## Calculated outward shift of the neighbours, maximum gap near the Fermi level and maximum atomic spin moment of point defects in crystals that contain nitrogen

The table lists 8 point defects in crystals that contain nitrogen together with their outward shift of the neighbours, maximum gap near the Fermi level and maximum atomic spin moment. All values were calculated with PBE in VASP.

```json
[
  {"crystal": "AlGa3InN5", "crystal structure": "Cm", "defect": "Ga vacancy (site 3 of 3), cell of 29 atoms", "mean outward shift of neighbours (Å)": 0.228, "max. gap near the Fermi level (eV)": 0.79, "max. spin moment of an atom (μB)": 0.46},
  {"crystal": "Al2Ga3InN6", "crystal structure": "Cm", "defect": "Al vacancy (site 1 of 2), cell of 35 atoms", "mean outward shift of neighbours (Å)": 0.243, "max. gap near the Fermi level (eV)": 1.00, "max. spin moment of an atom (μB)": 0.44},
  {"crystal": "ScAl3N4", "crystal structure": "Pmm2", "defect": "N vacancy (next to 3 Al and 1 Sc), cell of 31 atoms", "mean outward shift of neighbours (Å)": -0.001, "max. gap near the Fermi level (eV)": 1.45, "max. spin moment of an atom (μB)": 0.18},
  {"crystal": "MgSiN2", "crystal structure": "Pna2_1", "defect": "N vacancy (site 2 of 2), cell of 31 atoms", "mean outward shift of neighbours (Å)": 0.024, "max. gap near the Fermi level (eV)": 2.01, "max. spin moment of an atom (μB)": 0.14},
  {"crystal": "AlGa2N3", "crystal structure": "P3m1", "defect": "N vacancy (site 5 of 6), cell of 35 atoms", "mean outward shift of neighbours (Å)": -0.076, "max. gap near the Fermi level (eV)": 2.29, "max. spin moment of an atom (μB)": 0.12},
  {"crystal": "Si3N4", "crystal structure": "P31c", "defect": "N vacancy (site 2 of 4), cell of 27 atoms", "mean outward shift of neighbours (Å)": -0.066, "max. gap near the Fermi level (eV)": 2.37, "max. spin moment of an atom (μB)": 0.10},
  {"crystal": "Al5GaN6", "crystal structure": "R3", "defect": "Al vacancy (site 1 of 3), cell of 47 atoms", "mean outward shift of neighbours (Å)": 0.218, "max. gap near the Fermi level (eV)": 2.68, "max. spin moment of an atom (μB)": 0.42},
  {"crystal": "Al5BN6", "crystal structure": "R3", "defect": "B vacancy, cell of 47 atoms", "mean outward shift of neighbours (Å)": 0.372, "max. gap near the Fermi level (eV)": 3.62, "max. spin moment of an atom (μB)": 0.41}
]
```

Look at the column for the outward shift of the neighbours. Its largest entry, 0.372 Å, is that of the B vacancy in Al5BN6. Its smallest entry, -0.076 Å, is that of the N vacancy in AlGa2N3. A tendency appears when we sort by the maximum atomic spin moment. As the maximum atomic spin moment becomes larger, the outward shift of the neighbours mostly becomes larger. An example against the trend is the Ga vacancy in AlGa3InN5 compared with the B vacancy in Al5BN6. With 0.46 μB against 0.41 μB, the Ga vacancy in AlGa3InN5 has the larger maximum atomic spin moment. Its outward shift of the neighbours, however, is smaller: 0.228 Å against 0.372 Å.